Listed below are 10 crystals with the Heusler structure together with their density of states near the Fermi level, volume per atom, degree of spin polarisation near the Fermi level and net spin moment per atom. Each value comes from a calculation with PBE in VASP.

```json
[
  {"crystal": "LiSmHg2", "DOS within 0.2 eV of the Fermi level (states/eV per atom)": 2.4, "volume per atom (Å³)": 24.950, "degree of spin polarisation (%)": 63.26, "net moment per atom (μB)": 1.534},
  {"crystal": "Ca2NdIn", "DOS within 0.2 eV of the Fermi level (states/eV per atom)": 2.4, "volume per atom (Å³)": 32.584, "degree of spin polarisation (%)": 82.97, "net moment per atom (μB)": 1.173},
  {"crystal": "MnAlPt2", "DOS within 0.2 eV of the Fermi level (states/eV per atom)": 0.5, "volume per atom (Å³)": 14.860, "degree of spin polarisation (%)": 17.76, "net moment per atom (μB)": 1.050},
  {"crystal": "FeRu2Sn", "DOS within 0.2 eV of the Fermi level (states/eV per atom)": 0.6, "volume per atom (Å³)": 15.042, "degree of spin polarisation (%)": 58.09, "net moment per atom (μB)": 1.038},
  {"crystal": "FePt2Ir", "DOS within 0.2 eV of the Fermi level (states/eV per atom)": 1.3, "volume per atom (Å³)": 14.915, "degree of spin polarisation (%)": 7.46, "net moment per atom (μB)": 0.783},
  {"crystal": "CoCu2Ru", "DOS within 0.2 eV of the Fermi level (states/eV per atom)": 1.1, "volume per atom (Å³)": 12.457, "degree of spin polarisation (%)": 42.56, "net moment per atom (μB)": 0.759},
  {"crystal": "MnFe2Si", "DOS within 0.2 eV of the Fermi level (states/eV per atom)": 1.0, "volume per atom (Å³)": 10.882, "degree of spin polarisation (%)": 97.99, "net moment per atom (μB)": 0.750},
  {"crystal": "VCo2Ge", "DOS within 0.2 eV of the Fermi level (states/eV per atom)": 0.9, "volume per atom (Å³)": 12.004, "degree of spin polarisation (%)": 66.05, "net moment per atom (μB)": 0.746},
  {"crystal": "Zr2TiAl", "DOS within 0.2 eV of the Fermi level (states/eV per atom)": 1.2, "volume per atom (Å³)": 19.980, "degree of spin polarisation (%)": 1.43, "net moment per atom (μB)": 0.483},
  {"crystal": "TmLuIn2", "DOS within 0.2 eV of the Fermi level (states/eV per atom)": 2.5, "volume per atom (Å³)": 26.269, "degree of spin polarisation (%)": 75.15, "net moment per atom (μB)": 0.306}
]
```

The volume per atom ranges from 10.882 Å³ for MnFe2Si to 32.584 Å³ for Ca2NdIn. In most cases, a higher density of states near the Fermi level goes together with a larger volume per atom. One exception: CoCu2Ru has a higher density of states near the Fermi level than FeRu2Sn (1.1 states/eV per atom against 0.6 states/eV per atom), while the volume per atom of CoCu2Ru is smaller (12.457 Å³ against 15.042 Å³). Taking the 3 crystals that contain iron as one group, their mean volume per atom is 13.613 Å³. The remaining crystals have a mean of 20.443 Å³.